For 11 films that contain indium, the mean nearest-neighbour distance and electron affinity given here were calculated with r2SCAN+D3(BJ), using the unnamed code.

| crystal | crystal structure | film | mean nearest-neighbour distance (Å) | electron affinity (eV) |
|---|---|---|---|---|
| YGaIn2N4(010) | Cm | 3.6 Å | 1.9547 | 2.5 |
| GaInO3(10-11) | R-3 | 8.6 Å | 1.9143 | 4.8 |
| ScInN2(11-20) | R-3m | 11.5 Å | 2.1868 | 3.5 |
| In6SbAs2P3(10-10) | P31m | 13.0 Å | 2.5679 | 3.9 |
| ZnAlInO4(11-20) | R3m | 4.9 Å | 1.8841 | 4.1 |
| GaIn2AsP2(010) | Cc | 12.3 Å | 2.4258 | 4.0 |
| InBiO3(11-20) | R3c | 8.8 Å | 2.1130 | 3.6 |
| Lu3InN4(010) | C2/m | 5.0 Å | 2.1741 | 3.3 |
| Sc4InN5(100) | C2/m | 18.4 Å | 2.1495 | 3.3 |
| ScInCdO4(11-20) | R3m | 8.5 Å | 2.0796 | 3.6 |
| Hf2InPt2Sb(110) | I-42d | 4.5 Å | 2.6244 | 4.1 |

At 4.8 eV, the electron affinity of GaInO3(10-11) is the largest listed here. The smallest value, 2.5 eV, is that of YGaIn2N4(010). For the crystals listed, the mean nearest-neighbour distance and the electron affinity appear to be unrelated in any clear way. Among the 4 crystals that contain nitrogen, the electron affinity averages 3.1 eV, while the others average 4.0 eV.